Here are the calculated shear modulus and transverse speed of sound for 8 crystals of three elements, obtained with WC in SIESTA 5.4.2.

```
crystal,structure,shear modulus (GPa),transverse speed of sound (km/s)
Hf2CN,P4/mmm,202,3.88
GaInN2,P-4m2,65,3.17
MgGeN2,R3m,63,3.87
MgAuF3,cubic perovskite,36,2.19
Y2ZnRh,P4/mmm,33,2.18
AlInAs2,I-42d,33,2.63
Sr2AsBr,R-3m,19,2.13
In2HgTe4,I-42m,15,1.54
```

There is a tendency for the shear modulus to be higher in crystals whose transverse speed of sound is higher. MgGeN2 and GaInN2 go against this. The transverse speed of sound of MgGeN2 is higher (3.87 km/s against 3.17 km/s), but its shear modulus is lower (63 GPa against 65 GPa). Of the crystals, 3 contain nitrogen. Their mean shear modulus is 110 GPa, that of the others 27 GPa.